For 8 crystals of space group F222, the volume per atom and density were computed at the PBE level with the unnamed plane-wave code. The results are collected in the table. The column of mean atomic masses is taken from the formulas and does not stem from the calculations.

| crystal | volume per atom (Å³) | mean atomic mass (u) | density (g/cm³) |
|---|---|---|---|
| MoH6 | 8.09 | 15 | 2.991 |
| Ca2H5 | 13.32 | 12 | 1.518 |
| TiTaSi4 | 14.42 | 57 | 6.547 |
| ZrTiSi4 | 15.50 | 42 | 4.489 |
| TiMoGe4 | 15.80 | 72 | 7.606 |
| Zn5BiO | 18.62 | 79 | 7.031 |
| Nb2SiO2 | 20.91 | 49 | 3.905 |
| Au2TeS3 | 22.79 | 103 | 7.502 |

- The largest volume per atom in the table is found for Au2TeS3 (22.79 Å³), the smallest for MoH6 (8.09 Å³).
- Where the volume per atom is larger, the mean atomic mass is, as a rule, higher too.
- Against this trend, the mean atomic mass of Nb2SiO2 (49 u) is lower than that of TiMoGe4 (72 u), even though the volume per atom of Nb2SiO2 (20.91 Å³) is larger than that of TiMoGe4 (15.80 Å³).